# Calculated band gap and electron affinity for single layers

The table below lists 8 single layers with their band gap and electron affinity, all calculated with r2SCAN in the unnamed code. The crystal structures used here had been relaxed beforehand with PBE.

| crystal | band gap (eV) | electron affinity (eV) |
|---|---|---|
| FeAu2SiS4 | 0.766 | 4.45 |
| Hf4PtTeSeS8 | 0.481 | 5.09 |
| MgAu2SiS4 | 2.321 | 3.31 |
| ZnAu2SiS4 | 2.050 | 3.43 |
| Au2HgSiS4 | 1.214 | 4.50 |
| Hf4Se7S | 0.967 | 4.97 |
| Zn2CuI6 | 0.145 | 5.56 |
| PtSe2 | 1.609 | 4.42 |

Crystals with a larger electron affinity mostly have a smaller band gap, although this is a tendency rather than a strict rule. An exception appears with Au2HgSiS4 and FeAu2SiS4. The band gap of Au2HgSiS4 is larger (1.214 eV, against 0.766 eV for FeAu2SiS4), even though Au2HgSiS4 has the larger electron affinity (4.50 eV, against 4.45 eV).

The mean band gap is 1.588 eV among the 4 crystals that contain silicon and 0.800 eV among the rest. The largest band gap in the table belongs to MgAu2SiS4 (2.321 eV). The smallest band gap belongs to Zn2CuI6 (0.145 eV).